## Point defects in crystals that contain boron: distance to the site's neighbours and change in volume per atom

The table lists distance to the site's neighbours and change in volume per atom for 13 point defects in crystals that contain boron, all calculated with SevenNet-l3i5 in SevenNet 0.13.0.

```
crystal   crystal structure                      defect  mean distance to neighbours (Å)  change in volume (%)
GaBSb2                 P3m1  Zn-doped, cell of 72 atoms                            2.635                 1.234
CuBS2                 I-42d  Cd-doped, cell of 40 atoms                            2.484                 1.952
TiNbB2                 Amm2  Zr-doped, cell of 28 atoms                            2.473                 1.209
AlBAs2                P-4m2                    8.33% Si                            2.391                -0.395
MoB2                   R-3m                    12.5% Re                            2.348                -0.443
GaB2P3               Cmc2_1  Zn-doped, cell of 24 atoms                            2.347                -0.548
LaRh3B                Pm-3m   P-doped, cell of 40 atoms                            2.278                 1.641
MnB2                 P6/mmm  Co-doped, cell of 24 atoms                            2.245                 0.163
Cr2AlB2                Cmmm                       25% V                            2.204                 1.521
Mn2AlB2                Cmmm  Fe-doped, cell of 25 atoms                            2.129                 0.105
BaZrB2O6                R-3   V-doped, cell of 40 atoms                            1.975                -2.407
Mg3BN3             P6_3/mmc  Ge-doped, cell of 42 atoms                            1.940                 4.871
LuBO3                  R-3c  Si-doped, cell of 30 atoms                            1.619                 1.878
```

Zn-doped GaBSb2 has the largest distance to the site's neighbours of the set, 2.635 Å, while the smallest distance to the site's neighbours is that of Si-doped LuBO3, 1.619 Å. For this set, distance to the site's neighbours shows no obvious dependence on change in volume per atom.